### Results for crystals that contain barium: minimum direct gaps

For 6 crystals that contain barium, the minimum direct gaps were calculated with PBE+D3(BJ) in PySCF 2.15.1. The values are collected in the following table. The geometries had been optimized with PBEsol prior to the calculations reported here. The mean atomic mass in the table is not a calculated result but follows directly from the chemical formula.

```json
[
  {"crystal": "Ba3SnS5", "structure": "I4/mcm", "minimum direct gap (eV)": 1.503, "mean atomic mass (u)": 76.8},
  {"crystal": "BaSeS", "structure": "Cc", "minimum direct gap (eV)": 0.984, "mean atomic mass (u)": 82.8},
  {"crystal": "BaS", "structure": "zinc blende", "minimum direct gap (eV)": 3.420, "mean atomic mass (u)": 84.7},
  {"crystal": "BaS", "structure": "P6_3/mmc", "minimum direct gap (eV)": 2.716, "mean atomic mass (u)": 84.7},
  {"crystal": "BaS", "structure": "NiAs type", "minimum direct gap (eV)": 2.273, "mean atomic mass (u)": 84.7},
  {"crystal": "BaS", "structure": "rock salt", "minimum direct gap (eV)": 2.331, "mean atomic mass (u)": 84.7}
]
```

The largest minimum direct gap in the table belongs to BaS (zinc blende) (3.420 eV), the smallest to BaSeS (0.984 eV). Crystals with a higher mean atomic mass tend to have a larger minimum direct gap as well. The trend does not hold for BaSeS and Ba3SnS5. Although the mean atomic mass of BaSeS is higher, at 82.8 u compared with 76.8 u, its minimum direct gap is smaller: 0.984 eV against 1.503 eV.